The table lists density and volume per atom for 12 crystals that contain tellurium, calculated at the rSCAN level with GPAW 26.7.0.

| crystal | structure | density (g/cm³) | volume per atom (Å³) |
|---|---|---|---|
| SrLi4TeC | R3m | 3.332 | 18.154 |
| Be4Te3S | P-43m | 4.595 | 20.369 |
| GeTe | rock salt | 6.256 | 26.574 |
| GeTe | R3m | 5.961 | 27.888 |
| ZnHgTeSe | R3m | 6.779 | 28.938 |
| Cd2TeSe | P3m1 | 5.625 | 31.837 |
| ZnGaInTe4 | I-4 | 5.600 | 32.209 |
| ZnIn2Te4 | I-4 | 5.608 | 34.072 |
| HgTe | zinc blende | 7.633 | 35.698 |
| CdPbTe2 | P3m1 | 5.851 | 40.782 |
| BaTe | rock salt | 4.967 | 44.286 |
| RbKTe | half-Heusler | 2.855 | 48.895 |

The volume per atom and the density show no clear relation in this table. To obtain the density in g/cm³, divide the mean atomic mass (u) by the volume per atom (Å³) and multiply by 1.6605. The density of HgTe, 7.633 g/cm³, is the highest density listed, while that of RbKTe, 2.855 g/cm³, is the lowest density.